Computed formation energy and volume per atom for a set of crystals that contain sulfur

The table holds formation energy and volume per atom for 19 crystals that contain sulfur. The values come from r2SCAN+D3(BJ) calculations run in VASP. Unlike the other columns, the mean atomic mass needs no calculation beyond the formula.

```
crystal            mean atomic mass (u)  formation energy (eV/atom)  volume per atom (Å³)
Ba4TeS3 (Pm-3m)                   96.64                     -2.3319                 35.58
Sb6Te3Se4S2 (P-1)                 99.56                     -0.1940                 28.34
GaSb3Te2S4 (Cm)                   81.84                     -0.3095                 26.09
Sn2Se3S (Pc)                      84.40                     -0.4693                 25.50
NaGaS2 (P-6m2)                    39.21                     -0.3417                 24.30
TaTeS (R3m)                      113.54                     -0.8004                 22.99
Ti2TeSe2S (Pm)                    68.89                     -1.1193                 22.99
AgGaS2 (P-6m2)                    60.43                     -0.1981                 22.80
NaBiS2 (P4/mmm)                   74.02                     -0.8783                 22.36
GeSeS (C2/m)                      61.22                     -0.2501                 21.36
HfPt2S6 (P-31m)                   84.56                     -0.8868                 20.74
Zr2CS2 (I4/mmm)                   51.72                     -1.0778                 20.72
Mo4Se7S (R3m)                     80.72                     -0.7882                 20.14
MoSnS4 (P-6m2)                    57.15                     -0.5531                 20.03
Na2Bi2SO3 (Imm2)                  68.00                     -1.2615                 19.65
Nb2W2SeS7 (P3m1)                  71.41                     -1.0607                 18.95
W3MoSeS7 (P3m1)                   79.24                     -0.9569                 18.24
GeS2 (Pa-3)                       45.58                     -0.0415                 17.54
BeCu3S4 (P-43m)                   40.99                     -0.5187                 16.21
```

Formation energy ranges from -2.3319 eV/atom for Ba4TeS3 to -0.0415 eV/atom for GeS2. Mean atomic mass does not follow formation energy in any clear way across these crystals. Compare TaTeS and Mo4Se7S: formation energy -0.8004 eV/atom and -0.7882 eV/atom, mean atomic mass 113.54 u and 80.72 u. Similar in one, clearly apart in the other.